## Computed band gaps of crystals of space group Pnma

The following values are calculated, not measured: band gaps for 12 crystals of space group Pnma, obtained with r2SCAN+rVV10 in the unnamed plane-wave code. Unlike the other columns, the mean atomic mass is taken from the formula rather than from any calculation.

| crystal | band gap (eV) | mean atomic mass (u) |
|---|---|---|
| CaF2 | 8.76 | 26.02 |
| SrO2 | 3.04 | 39.87 |
| ZrO2 | 4.70 | 41.07 |
| BaH2 | 3.28 | 46.45 |
| BaF2 | 7.72 | 58.44 |
| HfO2 | 3.93 | 70.16 |
| La2S3 | 1.28 | 74.80 |
| SiRh2 | 0.00 | 77.97 |
| LaSi | 0.00 | 83.50 |
| GeRh | 0.00 | 87.77 |
| CsPbBr3 | 3.25 | 115.96 |
| PbTe | 0.34 | 167.40 |

There is a general tendency for the mean atomic mass to be lower in crystals whose band gap is larger, with some departures. An exception is BaF2: its band gap (7.72 eV) is larger than that of SrO2 (3.04 eV), yet its mean atomic mass (58.44 u) is higher than that of SrO2 (39.87 u). Although the band gap is almost identical for BaH2 (3.28 eV) and CsPbBr3 (3.25 eV), the mean atomic mass differs markedly: 46.45 u against 115.96 u.